### Crystals of three elements: minimum direct gap, longitudinal speed of sound and formation energy

Here we compare 8 crystals of three elements. We calculate their minimum direct gap, longitudinal speed of sound and formation energy with PBE+D3(BJ), using VASP.

| crystal | minimum direct gap (eV) | longitudinal speed of sound (km/s) | formation energy (eV/atom) |
|---|---|---|---|
| LiMgF3 (cubic perovskite) | 6.45 | 7.271 | -3.14 |
| Al3As2P (I-4m2) | 1.80 | 6.385 | -0.47 |
| Zn3SeS2 (C222) | 1.22 | 5.069 | -0.64 |
| KMgF3 (cubic perovskite) | 7.50 | 6.615 | -3.37 |
| NaMgF3 (cubic perovskite) | 6.51 | 6.855 | -3.26 |
| Al2SbAs (P-4m2) | 0.71 | 5.169 | -0.21 |
| MgAgF3 (cubic perovskite) | 2.69 | 5.194 | -2.51 |
| CuAgS (Cmcm) | 0.57 | 3.417 | -0.11 |

We find the highest longitudinal speed of sound for LiMgF3, at 7.271 km/s, and the lowest longitudinal speed of sound for CuAgS, at 3.417 km/s. Where the minimum direct gap is larger, the longitudinal speed of sound tends to be higher too. Compare KMgF3 and LiMgF3. The minimum direct gap of KMgF3 is larger, 7.50 eV against 6.45 eV, but its longitudinal speed of sound is lower: 6.615 km/s against 7.271 km/s. Down the group, the longitudinal speed of sound goes down steadily: LiMgF3 7.271 km/s, NaMgF3 6.855 km/s, KMgF3 6.615 km/s.